The values below are mean nearest-neighbour distance and work function of 13 films with (110) faces, computed with PBEsol as implemented in VASP.

| crystal | crystal structure | film | mean nearest-neighbour distance (Å) | work function (eV) |
|---|---|---|---|---|
| NiPtSiGe(110) | Pmm2 | 4.7 Å | 2.335 | 4.9 |
| Co3Pd2(110) | I4/mmm | 3.7 Å | 2.355 | 4.9 |
| Fe(110) | bcc | 3.9 Å | 2.388 | 5.0 |
| MnFeCo2(110) | P4mm | 3.4 Å | 2.388 | 4.7 |
| Al5Fe2Ni7(110) | – | 14 Å, Fe at the surface | 2.443 | 4.8 |
| AlCu(110) | P4/mmm | 6.0 Å | 2.552 | 4.5 |
| TiZnPd2(110) | P4/mmm | 6.8 Å | 2.614 | 4.5 |
| Ta3Al2Co(110) | – | 12 Å, Co at the surface | 2.635 | 4.2 |
| LuZnInNi(110) | F-43m | 6.9 Å | 2.664 | 4.0 |
| LiAl(110) | Fd-3m | 4.5 Å | 2.681 | 3.7 |
| LiMg(110) | CsCl type | 14.5 Å | 2.936 | 3.7 |
| InAuSn2(110) | – | 7 Å, In at the surface | 2.991 | 4.2 |
| LaTe(110) | rock salt | 6.8 Å | 3.119 | 2.7 |

The mean nearest-neighbour distance ranges from 2.335 Å for NiPtSiGe(110) to 3.119 Å for LaTe(110). As a tendency, work function and mean nearest-neighbour distance move in opposite directions across these crystals. InAuSn2(110) has a larger work function than LiAl(110) (4.2 eV against 3.7 eV), yet its mean nearest-neighbour distance is larger: 2.991 Å against 2.681 Å.